Here we give the static permittivity and electronic permittivity for 9 crystals of three elements. These are calculated values, obtained with PW91 in VASP. Keep in mind that the mean atomic mass is taken from the formula and is not an output of the calculations.

```json
[
  {"crystal": "ScAl3N4 (Pm-3m)", "static relative permittivity": 39.0, "electronic relative permittivity": 6.579, "mean atomic mass (u)": 22.7},
  {"crystal": "Ca2OsH6 (Fm-3m)", "static relative permittivity": 11.5, "electronic relative permittivity": 4.589, "mean atomic mass (u)": 30.7},
  {"crystal": "MgGeN2 (R-3m)", "static relative permittivity": 24.2, "electronic relative permittivity": 6.345, "mean atomic mass (u)": 31.2},
  {"crystal": "Sr2OsH6 (Fm-3m)", "static relative permittivity": 10.6, "electronic relative permittivity": 4.258, "mean atomic mass (u)": 41.3},
  {"crystal": "LaScO3 (P3m1)", "static relative permittivity": 25.4, "electronic relative permittivity": 4.954, "mean atomic mass (u)": 46.4},
  {"crystal": "Na3LiBr4 (P-43m)", "static relative permittivity": 4.2, "electronic relative permittivity": 2.386, "mean atomic mass (u)": 49.4},
  {"crystal": "TiNiGe (half-Heusler)", "static relative permittivity": 29.1, "electronic relative permittivity": 22.592, "mean atomic mass (u)": 59.7},
  {"crystal": "Na3LiI4 (P-43m)", "static relative permittivity": 4.6, "electronic relative permittivity": 2.697, "mean atomic mass (u)": 72.9},
  {"crystal": "ZrPtGe (half-Heusler)", "static relative permittivity": 21.6, "electronic relative permittivity": 17.939, "mean atomic mass (u)": 119.6}
]
```

In this set, a higher static permittivity generally comes with a higher electronic permittivity, although the relation is not strict. The trend has exceptions. LaScO3 has a higher static permittivity than ZrPtGe (25.4 against 21.6), yet its electronic permittivity, 4.954, is lower than that of ZrPtGe, 17.939. Na3LiBr4 and ScAl3N4 mark the lower and upper limits of the static permittivity, with 4.2 and 39.0 respectively.